# Data set: maximum atomic spin moments of crystals of space group P6_3/mmc

The data set covers 9 crystals of space group P6_3/mmc. Their maximum atomic spin moments are computed values, from r2SCAN calculations run in VASP. The calculations use structures previously relaxed with a different method, PBE+U. Unlike the other columns, the mean atomic mass comes straight from the composition and involves no calculation of the crystal.

```
crystal,mean atomic mass (u),max. spin moment of an atom (μB)
Mg4AlFeO7,22.5,4.2
Zn2GaFeO5,37.4,4.1
K3LuMn2O7,39.5,2.8
Cs3Zn2CoF9,50.6,2.8
CsK2Co3F9,37.3,2.7
Zn2In2Co2O7,45.4,2.7
GaInCo4O7,40.9,2.6
Ba3Cr2IrO9,56.8,2.6
Ba3V2IrO9,56.7,0.7
```

At 4.2 μB, the maximum atomic spin moment of Mg4AlFeO7 is the largest in the table, whereas that of Ba3V2IrO9, at 0.7 μB, is the smallest. Sorting the table by mean atomic mass shows that the maximum atomic spin moment is mostly smaller where the mean atomic mass is higher, though not in every case. The trend does not hold for K3LuMn2O7 and CsK2Co3F9. Although K3LuMn2O7 has the higher mean atomic mass of the two (39.5 u versus 37.3 u), its maximum atomic spin moment of 2.8 μB is larger than that of CsK2Co3F9 (2.7 μB). For Ba3Cr2IrO9 and Ba3V2IrO9, the mean atomic mass is much the same, 56.8 u as against 56.7 u. The maximum atomic spin moment is not: 2.6 μB for Ba3Cr2IrO9 and 0.7 μB for Ba3V2IrO9.

Not every crystal in this data set has necessarily been made. The calculations do not settle that question, and some entries are purely theoretical.